Each row is one of 10 crystals of space group I-4m2 that contain nitrogen, with its calculated formation energy and volume per atom. The method was LDA, and the program was SIESTA 5.4.2.

<table>
<tr><th>crystal</th><th>formation energy (eV/atom)</th><th>volume per atom (Å³)</th></tr>
<tr><td>AlIn2Sb2N</td><td>0.04</td><td>25.0</td></tr>
<tr><td>AlGa2As2N</td><td>−0.32</td><td>18.2</td></tr>
<tr><td>Ga3As2N</td><td>−0.27</td><td>18.1</td></tr>
<tr><td>Au4NCl</td><td>0.48</td><td>17.5</td></tr>
<tr><td>Ga3SbN2</td><td>−0.34</td><td>16.0</td></tr>
<tr><td>Ti2Mo2CN</td><td>−0.84</td><td>12.2</td></tr>
<tr><td>YSc2InN4</td><td>−1.86</td><td>12.1</td></tr>
<tr><td>Ti2W2CN</td><td>−0.77</td><td>12.1</td></tr>
<tr><td>Ti2V2CN</td><td>−1.04</td><td>11.5</td></tr>
<tr><td>Ti2Ru2CN</td><td>−0.61</td><td>11.2</td></tr>
</table>

Where the formation energy is higher, the volume per atom is mostly larger too. Ti2Ru2CN and YSc2InN4 go against this. Ti2Ru2CN has the higher formation energy (−0.61 eV/atom against −1.86 eV/atom) but the smaller volume per atom (11.2 Å³ against 12.1 Å³). The largest volume per atom belongs to AlIn2Sb2N (25.0 Å³), and the smallest volume per atom to Ti2Ru2CN (11.2 Å³). The mean volume per atom is 11.8 Å³ for the 4 crystals that contain titanium, and 17.8 Å³ for the rest.